Minimum direct gap, electron affinity and ionisation energy of single layers that contain nitrogen

This table holds calculated values of the minimum direct gap, electron affinity and ionisation energy for 10 single layers that contain nitrogen. All calculations used PBE+D3(BJ) and were run in GPAW 26.7.0.

```
crystal     minimum direct gap (eV)  electron affinity (eV)  ionisation energy (eV)
TiBrN                         0.622                    5.62                   6.237
In2NCl                        1.016                    4.56                   5.574
ZrSnN2Cl2                     1.646                    5.66                   7.070
NbAlBr2N2                     2.000                    4.37                   5.514
HfBrN                         2.134                    3.96                   6.095
HfNCl                         2.173                    3.99                   6.160
ZrHfN2Cl2                     2.332                    4.54                   6.667
BiAsN2F2                      2.336                    3.70                   6.033
GaN                           2.398                    3.42                   5.320
ZrHf3N4Cl4                    2.412                    4.44                   6.665
```

Of all entries, ZrSnN2Cl2 has the largest electron affinity (5.66 eV), while GaN has the smallest (3.42 eV). In most cases, the crystal with the larger electron affinity has the smaller minimum direct gap.

An example that does not fit is ZrHf3N4Cl4, whose electron affinity (4.44 eV) is larger than that of HfBrN (3.96 eV), although its minimum direct gap (2.412 eV) is larger than that of HfBrN (2.134 eV). If we take only the 3 crystals that contain zirconium, the mean electron affinity is 4.88 eV, compared with 4.23 eV for the remaining ones. With 4.56 eV and 4.54 eV, In2NCl and ZrHfN2Cl2 are nearly equal in electron affinity, yet the minimum direct gap is 1.016 eV for In2NCl and 2.332 eV for ZrHfN2Cl2.